I used Quantum ESPRESSO with PBEsol+D4 to calculate the density and volume per atom of 14 crystals of two elements, and the table lists the results. The column of mean atomic masses is derived from the formulas alone.

```
crystal	structure	mean atomic mass (u)	density (g/cm³)	volume per atom (Å³)
MgS	zinc blende	28.18	2.11	22.2
GaAs	wurtzite	72.32	5.43	22.1
TiAs	NiAs type	61.39	6.04	16.9
SnO	P4/nmm	67.35	6.79	16.5
NbTe2	CdI2 type	116.04	7.84	24.6
MoGe2	I4/mmm	80.40	9.17	14.6
PbO	P4/nmm	111.60	9.78	18.9
PtSe2	CdI2 type	117.67	10.30	19.0
TiAu	CsCl type	122.42	12.40	16.4
HfC	rock salt	95.25	13.03	12.1
AgAu	WC type	152.42	15.39	16.4
CuPt	R-3m	129.31	16.32	13.2
NiPt	P4/mmm	126.89	16.68	12.6
PdPt	R-3m	150.75	17.25	14.5
```

As a tendency, the volume per atom and the density run in opposite directions: the crystals whose volume per atom is larger mostly have a density that is lower. PtSe2 does not fit this tendency: its volume per atom is larger than that of SnO (19.0 Å³ against 16.5 Å³), yet its density is higher (10.30 g/cm³ against 6.79 g/cm³). PtSe2 is the denser of the two even though its volume per atom is larger. The reason is that its atoms are heavier on average, with a mean atomic mass of 117.67 u against 67.35 u for SnO. Another case I found runs against the trend as well. For PdPt the volume per atom is 14.5 Å³ and for HfC it is 12.1 Å³, so PdPt has the larger volume per atom. Even so, the density of PdPt, 17.25 g/cm³, is higher than that of HfC, 13.03 g/cm³. Although the atoms of PdPt take up more room than those of HfC, PdPt has the higher density, because its mean atomic mass is 150.75 u compared with 95.25 u. The volume per atom does not separate MoGe2 and PdPt (14.6 Å³ against 14.5 Å³), but the density does, at 9.17 g/cm³ and 17.25 g/cm³.